For 14 crystals of three elements, the minimum direct gap and volume per atom listed here come from calculations with rev-vdW-DF2, carried out in VASP 6.6.1. The mean atomic mass listed in the table is not a result of the calculations. It follows directly from the chemical formula.

| crystal | minimum direct gap (eV) | mean atomic mass (u) | volume per atom (Å³) |
|---|---|---|---|
| InCuCl4 (C2/m) | 0.50 | 53.36 | 22.961 |
| WMoO6 (Pm) | 2.30 | 46.97 | 12.729 |
| WMoSe4 (C2/m) | 1.23 | 99.28 | 20.560 |
| SiSnP2 (R3m) | 1.24 | 52.19 | 25.649 |
| W2Te3Se (P-6m2) | 0.64 | 138.24 | 24.161 |
| TiCl2F2 (Cmmm) | 1.23 | 31.35 | 22.737 |
| MgGeTe3 (Pm) | 0.33 | 95.95 | 30.030 |
| SnPO3 (C2/m) | 2.05 | 39.54 | 16.576 |
| Co2I3Cl3 (Amm2) | 0.68 | 75.61 | 26.749 |
| Sn5Se6S4 (P-3m1) | 0.63 | 79.71 | 24.934 |
| AlIn7Te8 (Cm) | 0.29 | 115.72 | 35.665 |
| PbTiO3 (P4mm) | 2.21 | 60.61 | 12.785 |
| MoSeS (P-6m2) | 0.83 | 68.99 | 19.119 |
| TeH2O4 (P2_12_12_1) | 1.56 | 27.66 | 11.334 |

The volume per atom spans a range from 11.334 Å³ for TeH2O4 up to 35.665 Å³ for AlIn7Te8. In most cases, the crystals with the larger volume per atom turn out to be the ones with the smaller minimum direct gap.

The trend does not always hold. SiSnP2 has a larger volume per atom than InCuCl4 (25.649 Å³ against 22.961 Å³), yet its minimum direct gap is larger: 1.24 eV compared with 0.50 eV. Averaged over the 4 crystals that contain oxygen, the volume per atom comes to 13.356 Å³. The remaining crystals average 25.256 Å³.